Using PBE+U in VASP, I worked out the volume per atom, maximum atomic spin moment and formation energy for 11 crystals of space group P4/nmm, and these calculated values make up the table below. The mean atomic mass in the table is not a calculated result, as it follows directly from the chemical formula.

| crystal | volume per atom (Å³) | max. spin moment of an atom (μB) | mean atomic mass (u) | formation energy (eV/atom) |
|---|---|---|---|---|
| EuPd2Sn2 | 23.61 | 6.73 | 120 | -0.708 |
| Ni2AgSbO4 | 15.71 | 1.78 | 51 | -1.058 |
| MnAg2GeO5 | 13.46 | 4.03 | 47 | -1.284 |
| MnAg2SiO5 | 12.68 | 3.94 | 42 | -1.670 |
| CrCu2SiO5 | 10.74 | 2.90 | 32 | -1.882 |
| VTl2SiO5 | 15.27 | 1.04 | 63 | -2.155 |
| CsKNi2F8 | 15.84 | 2.30 | 37 | -2.336 |
| Na2MnSiO5 | 11.96 | 3.01 | 23 | -2.337 |
| LiLaCrO4 | 11.97 | 2.02 | 37 | -2.753 |
| Ca2FeO3F | 13.01 | 4.17 | 29 | -2.918 |
| Ba2CrO3F | 16.10 | 2.90 | 56 | -3.054 |

Looking at the volume per atom, the two ends of the range are EuPd2Sn2 at 23.61 Å³ and CrCu2SiO5 at 10.74 Å³. Crystals whose mean atomic mass is higher mostly turn out to have a larger volume per atom as well. MnAg2GeO5 and CsKNi2F8 are a case where the tendency fails, since MnAg2GeO5 has the higher mean atomic mass (47 u compared with 37 u) but a volume per atom that is smaller (13.46 Å³ compared with 15.84 Å³). For the 4 crystals that contain silicon, the average volume per atom comes to 12.66 Å³, against 15.67 Å³ for the remaining crystals.